# Computed defect formation energy and maximum shift of a host atom of some point defects in crystals that contain arsenic

For 7 point defects in crystals that contain arsenic, the following table gives the defect formation energy and maximum shift of a host atom. All values were calculated with PBEsol, using VASP 6.6.1.

| crystal | crystal structure | defect | defect formation energy (eV) | max. shift of a host atom (Å) |
|---|---|---|---|---|
| AlGa2As2P | P3m1 | Ga-on-As antisite (next to 4 Ga), cell of 24 atoms | 1.682 | 0.059 |
| Al4Ga2As5P | Cm | As-on-Al antisite (site 4 of 4), cell of 36 atoms | 2.226 | 0.130 |
| Al8Sb3AsP4 | R3m | Al-on-P antisite (site 2 of 2), cell of 32 atoms | 3.366 | 0.153 |
| AlGaIn2As4 | Pmm2 | In-on-As antisite (next to 2 Al and 2 Ga), cell of 32 atoms | 2.538 | 0.214 |
| ScAlAsP | Pmn2_1 | Al interstitial, cell of 33 atoms | -0.055 | 0.473 |
| MgSiAs2 | I-42d | Si interstitial, cell of 33 atoms | 2.671 | 0.689 |
| In5SbAs4 | R3m | Sb interstitial, cell of 31 atoms | 2.466 | 2.317 |

Knowing the maximum shift of a host atom of a crystal in this table tells us little about its defect formation energy. All defects considered here are neutral. Their energies are given for atoms exchanged with the pure elements.